### Results for crystals of three elements: net spin moment per atom and volume per atom

This table records the net spin moment per atom and volume per atom obtained for 14 crystals of three elements. All values were calculated with PBEsol in GPAW 26.7.0.

```
crystal            net moment per atom (μB)  volume per atom (Å³)
MgFeO2 (R-3m)                         1.000                 9.464
Fe2SiO4 (spinel)                      1.143                 9.793
MnAl2O4 (spinel)                      0.714                 9.937
FeMoB (P-62m)                         0.409                10.172
Fe2CoNi (I4/mmm)                      1.770                10.884
Fe2CoPt (P4/mmm)                      0.000                11.993
Na2CuF4 (P2_1/c)                      0.143                12.275
FeSiGe (Ima2)                         0.330                12.969
CoRu2Mo (P-6m2)                       0.334                13.188
FeCoPt2 (Heusler)                     1.405                13.422
FeRu2Pb (Heusler)                     1.052                15.201
LaMn4Al8 (I4/mmm)                     0.646                15.480
NaRu3Si2 (P6/mmm)                     0.242                15.839
CsMnP (P4/nmm)                        0.554                29.258
```

The net spin moment per atom showed no clear dependence on volume per atom across the table. Averaged over the 8 crystals that contain iron, the net spin moment per atom was 0.889 μB. For the remaining crystals the mean was 0.439 μB. CoRu2Mo and FeCoPt2 had nearly the same volume per atom (13.188 Å³ and 13.422 Å³), but their net spin moment per atom differed clearly (0.334 μB against 1.405 μB).